**Calculated density and elastic constant C44 of crystals that contain antimony**

For 9 crystals that contain antimony, we worked out the density and elastic constant C44. The method was PBEsol, and the program was SIESTA. The table shows the values. The mean atomic mass follows from the formula alone. It is not a result of the calculations.

| crystal | structure | density (g/cm³) | mean atomic mass (u) | C44 (GPa) |
|---|---|---|---|---|
| Ag3SbTe4 | Pm-3m | 7.8 | 119 | 2.6 |
| Li2AgSb | Heusler | 6.0 | 61 | 47.7 |
| AlGaSbAs | P3m1 | 4.7 | 73 | 27.2 |
| InSb | zinc blende | 5.6 | 118 | 26.7 |
| GaSb | wurtzite | 5.5 | 96 | 24.4 |
| GaInBiSb | R3m | 6.3 | 129 | 17.9 |
| Al2GaSb3 | I-4m2 | 4.6 | 81 | 38.2 |
| TlSbPBr | R3m | 6.5 | 109 | 25.5 |
| InSb | wurtzite | 5.6 | 118 | 16.5 |

In most cases, a higher mean atomic mass goes with a lower elastic constant C44. There may be exceptions. Compare InSb (zinc blende) with GaSb. The mean atomic mass is higher for InSb (zinc blende) (118 u) than for GaSb (96 u). But the elastic constant C44 of InSb (zinc blende) (26.7 GPa) is higher than that of GaSb (24.4 GPa). A similar mean atomic mass does not mean a similar elastic constant C44. Ag3SbTe4 and InSb (zinc blende) have 119 u and 118 u for mean atomic mass. For elastic constant C44 they have 2.6 GPa and 26.7 GPa.